### Calculated mean nearest-neighbour distance, work function and surface energy for a set of films that contain indium

Tabulated are calculated mean nearest-neighbour distance, work function and surface energy (PBEsol, Quantum ESPRESSO) for 16 films that contain indium.

```
crystal,crystal structure,film,mean nearest-neighbour distance (Å),work function (eV),surface energy (J/m²)
GaInN2(10-10),R-3m,4.5 Å,1.9766,5.033,1.6
ScAl2In3N6(010),C2/m,4.7 Å,2.0785,4.889,2.4
InPt4Sb(010),C2/m,5.9 Å,2.6196,4.869,1.5
InPt2As(100),Pmn2_1,7.4 Å,2.5142,4.634,1.2
In2Ni3Au(100),I4mm,7.8 Å,2.5213,4.528,1.3
In2Au3Sb(010),C2/m,5.2 Å,2.8273,4.472,0.4
GaInSe2(110),P4/mmm,11.3 Å,2.7477,4.403,0.3
CaIn2P2(11-20),P6_3/mmc,6.0 Å,2.5617,4.224,0.9
InNi(10-10),P6/mmm,7.5 Å,2.5572,4.207,1.3
In2Ag(101),I4/mcm,8.7 Å,2.8494,4.070,0.6
In2CuAu(10-10),P-3m1,7.3 Å,2.6111,3.993,0.8
In2Ni(100),I4/mcm,9.5 Å,2.6046,3.988,1.0
InAg(11-20),P3m1,9.4 Å,2.7770,3.955,0.6
BaIn4(100),I4/mmm,4.9 Å,3.1081,3.769,0.6
Li3In2(10-11),R-3m,11.7 Å,2.8538,3.372,0.8
Y2Sc2InN5(100),C2/m,19.1 Å,2.1898,3.352,3.1
```

A higher surface energy tends to go with a smaller mean nearest-neighbour distance. One departure: Li3In2(10-11) exceeds GaInSe2(110) in surface energy (0.8 J/m² against 0.3 J/m²), while its mean nearest-neighbour distance of 2.8538 Å is larger than the 2.7477 Å of GaInSe2(110). The trend also fails for InPt4Sb(010) versus InPt2As(100), where the higher surface energy of InPt4Sb(010) (1.5 J/m² vs. 1.2 J/m²) is accompanied by a larger mean nearest-neighbour distance (2.6196 Å vs. 2.5142 Å).